This section turns to 13 crystals that contain platinum, whose densities of states near the Fermi level were computed with r2SCAN as implemented in GPAW and are listed in the table that follows. The calculations start from crystal structures that had already been relaxed with PBEsol. The mean atomic mass requires no calculation, since it is fixed by the chemical formula alone.

| crystal | mean atomic mass (u) | DOS within 0.2 eV of the Fermi level (states/eV per atom) |
|---|---|---|
| AuPtGe2 (Pnnm) | 134.3 | 0.340 |
| MnCoPt2 (P3m1) | 126.0 | 0.432 |
| Pt2SiGe (Pmc2_1) | 122.7 | 0.214 |
| Pt2SiGe (Pmn2_1) | 122.7 | 0.216 |
| AlPt (R-3m) | 111.0 | 0.245 |
| Al2PtIr (P4/mmm) | 110.3 | 0.377 |
| NiPd2PtGe2 (P-6m2) | 102.0 | 0.461 |
| SrPtGe3 (I4mm) | 100.1 | 0.315 |
| V3Pt (Pm-3n) | 87.0 | 1.298 |
| PtO2 (rutile) | 75.7 | 0.302 |
| Al3NiCuPt (P4mm) | 66.4 | 0.276 |
| Co2NiPtSi4 (Pm) | 60.5 | 0.252 |
| Al6Cu3Pt (Pm) | 54.8 | 0.246 |

For the crystals considered here, knowing the density of states near the Fermi level says little about the mean atomic mass, as no consistent relation between them can be seen. Within this set, V3Pt has the highest density of states near the Fermi level, at 1.298 states/eV per atom, whereas Pt2SiGe (Pmc2_1) has the lowest density of states near the Fermi level, at 0.214 states/eV per atom. AlPt and Al6Cu3Pt have nearly the same density of states near the Fermi level, 0.245 states/eV per atom and 0.246 states/eV per atom, yet their values of mean atomic mass differ clearly, at 111.0 u and 54.8 u.

Whether all of these crystals can be prepared is not something these calculations reveal, and several of them exist so far only on paper.